## Crystals of space group R-3m: volume per atom and net spin moment per atom

For 12 crystals of space group R-3m, the volume per atom and net spin moment per atom were calculated with PBE+U, using VASP 6.6.1. The results are gathered in the table below. The column with the mean atomic mass is not calculated. Its values follow from the formula of each crystal.

| crystal | volume per atom (Å³) | mean atomic mass (u) | net moment per atom (μB) |
|---|---|---|---|
| Li3Cr3NiO8 | 9.6 | 24.2 | 0.60 |
| SrV4O11 | 14.2 | 29.2 | 0.00 |
| VCo6O8 | 10.4 | 35.5 | 0.07 |
| Rb2MgNiF6 | 15.0 | 36.8 | 0.20 |
| Fe3Cu2SbO8 | 11.7 | 38.9 | 0.00 |
| V3NiAg2O8 | 12.0 | 39.7 | 0.36 |
| GdFe12B6 | 10.3 | 47.0 | 0.64 |
| Ba2Co2NiO6 | 14.9 | 49.7 | 0.00 |
| Cr3Ag2BiO8 | 12.9 | 50.6 | 0.56 |
| Cs4Fe3HgF12 | 20.2 | 56.4 | 0.60 |
| Tl5CoF8 | 22.6 | 88.1 | 0.00 |
| Eu3Pt7B2 | 17.6 | 153.6 | 1.76 |

Crystals with a larger volume per atom tend to have a higher mean atomic mass as well. An exception is SrV4O11. Its volume per atom (14.2 Å³) is larger than that of GdFe12B6 (10.3 Å³), while its mean atomic mass (29.2 u) is lower than that of GdFe12B6 (47.0 u). Among the crystals in the table, Tl5CoF8 has the largest volume per atom (22.6 Å³), and Li3Cr3NiO8 has the smallest volume per atom (9.6 Å³).